This table lists the ionisation energy and minimum direct gap of 11 films that contain silicon, calculated with optB88-vdW in SIESTA. These calculations start from structures that were relaxed with PBEsol beforehand.

```
crystal,crystal structure,film,ionisation energy (eV),minimum direct gap (eV)
TiPdSi2(010),Pmc2_1,4.8 Å,4.7,0.2
Si2GeC(11-20),P3m1,7.0 Å,4.8,0.4
ZrSiC2(11-20),R3m,9.9 Å,3.6,0.9
Si2Ge2SnC(100),Imm2,3.6 Å,4.9,0.9
Mg2SiSnN4(100),I-4,4.7 Å,4.5,1.0
ZnSiN2(11-20),R3m,4.6 Å,5.6,1.5
Si2GeN4(010),P2_1/m,5.9 Å,6.3,1.6
Si3N4(0001),P6_3/m,7.3 Å,5.9,1.9
SiGeO4(010),Cmmm,6.1 Å,8.2,2.4
LaNbSi2O8(100),I-4m2,6.9 Å,7.3,2.6
SiO2(110),–,"9 Å, O at the surface",8.0,3.6
```

At 3.6 eV, the minimum direct gap of SiO2(110) is the largest minimum direct gap here. The smallest minimum direct gap is that of TiPdSi2(010), at 0.2 eV. The ionisation energy and the minimum direct gap mostly move together, so a higher ionisation energy usually means a larger minimum direct gap. TiPdSi2(010) doesn't follow this tendency: its ionisation energy is higher than that of ZrSiC2(11-20) (4.7 eV against 3.6 eV), yet its minimum direct gap is smaller (0.2 eV against 0.9 eV). For the 3 crystals that contain oxygen, the mean minimum direct gap comes to 2.9 eV. The remaining crystals average 1.1 eV.